I ran PBE+U calculations in VASP for 15 crystals of space group Im-3m, and the table gives the formation energy and maximum atomic spin moment that came out of them. The mean atomic mass is given by the formula and does not depend on the calculations.

| crystal | formation energy (eV/atom) | mean atomic mass (u) | max. spin moment of an atom (μB) |
|---|---|---|---|
| Ni3AsF12 | -2.19 | 29.94 | 1.72 |
| Gd3Ga2Cu6 | -0.31 | 90.22 | 6.96 |
| Eu4Rh7As6 | -0.73 | 104.57 | 6.67 |
| Mn3NF12 | -1.98 | 25.42 | 3.92 |
| LiEu4B3N6 | -1.24 | 52.23 | 6.72 |
| Eu3Ni6Au2 | -0.17 | 109.27 | 6.76 |
| Gd3Ni6Si2 | -0.59 | 80.01 | 6.92 |
| Gd4Co7Ge6 | -0.49 | 86.90 | 6.90 |
| K4Mn3ZnF12 | -2.98 | 30.73 | 4.67 |
| Eu3Al2Ru6 | 0.03 | 101.48 | 6.78 |
| Eu4CoSn12 | -0.38 | 123.02 | 6.73 |
| Eu4Ga12Pd | -0.43 | 91.23 | 6.69 |
| K4Fe3NiF12 | -2.77 | 30.53 | 3.77 |
| Gd6Al4Ag12Pt | -0.36 | 110.48 | 6.99 |
| Gd4Ru7Ge6 | -0.54 | 104.25 | 6.89 |

On the whole, the formation energy is higher where the maximum atomic spin moment is larger, though not in every case. The tendency does not hold for Gd3Ni6Si2 and Eu3Ni6Au2. The maximum atomic spin moment of Gd3Ni6Si2 is 6.92 μB and that of Eu3Ni6Au2 is 6.76 μB, but the formation energy of Gd3Ni6Si2, -0.59 eV/atom, is lower than the -0.17 eV/atom of Eu3Ni6Au2.

Not all of these crystals are known to be makeable, and calculations of this kind cannot settle that. Some exist only on paper.